**Calculated layer spacing, energy above the bulk and density of states near the Fermi level of sheets that contain tantalum**

The following table brings together 7 sheets that contain tantalum, with layer spacing, energy above the bulk and density of states near the Fermi level for each, as calculated with LDA in the program SIESTA 5.4.2.

```
crystal       form  layer spacing (Å)  energy above the bulk (J/m²)  DOS within 0.2 eV of the Fermi level (states/eV per atom)
TaPtSeS3  2 layers             5.6737                          0.36                                                      0.590
TaSnSe4   3 layers             5.8066                          0.36                                                      0.414
TaSnS4    2 layers             5.4711                          0.33                                                      0.389
HfTaSe4   3 layers             6.0193                          0.35                                                      0.383
TaSbSe4   3 layers             6.1017                          0.35                                                      0.311
TaNbPdS6  2 layers             5.6269                          0.32                                                      0.154
Ta2PdS6   2 layers             5.6108                          0.32                                                      0.145
```

Ta2PdS6 has the lowest density of states near the Fermi level in the table (0.145 states/eV per atom), and TaPtSeS3 the highest (0.590 states/eV per atom). In most cases, the crystals with the higher density of states near the Fermi level are also the ones with the higher energy above the bulk.

Not every crystal follows suit. Although TaSnS4 exceeds TaSbSe4 in density of states near the Fermi level, with 0.389 states/eV per atom against 0.311 states/eV per atom, its energy above the bulk of 0.33 J/m² is lower than that of TaSbSe4, which is 0.35 J/m². Taken as a group, the 4 crystals that contain selenium reach an average density of states near the Fermi level of 0.424 states/eV per atom, whereas the rest average 0.229 states/eV per atom.